The following table gathers 9 crystals that contain palladium, together with their volume per atom and density as calculated at the PBEsol level in VASP 6.6.1. The mean atomic mass in the table is not a result of the calculations, since it follows directly from the chemical formula.

```
crystal              volume per atom (Å³)  mean atomic mass (u)  density (g/cm³)
CsRbPdC2 (P3m1)                    27.190                    70             4.26
Co3PdSi8 (Cmmm)                    13.180                    42             5.33
Co2PdRuSi8 (P4/mmm)                13.779                    46             5.52
NiPd2RuSi4 (Pm)                    13.487                    61             7.46
Co3Cu2Pd (P3m1)                    11.563                    68             9.82
Cu3Ag2PdSn2 (Pm)                   15.608                    94             9.98
TiPd4Ge (P-6m2)                    14.735                    91            10.26
In3Au2Pd (P3m1)                    20.963                   141            11.15
Lu3PdPt2Bi3 (Imm2)                 23.557                   183            12.91
```

The volume per atom is largest for CsRbPdC2, at 27.190 Å³, and smallest for Co3Cu2Pd, at 11.563 Å³. On the whole, the mean atomic mass rises along with the volume per atom: where the volume per atom is larger, the mean atomic mass is usually higher too. Not every pair follows the trend. Compare CsRbPdC2 and Cu3Ag2PdSn2: the volume per atom is 27.190 Å³ for CsRbPdC2 and 15.608 Å³ for Cu3Ag2PdSn2, while the mean atomic mass is 70 u and 94 u, so here the mean atomic mass is lower for the crystal whose volume per atom is larger.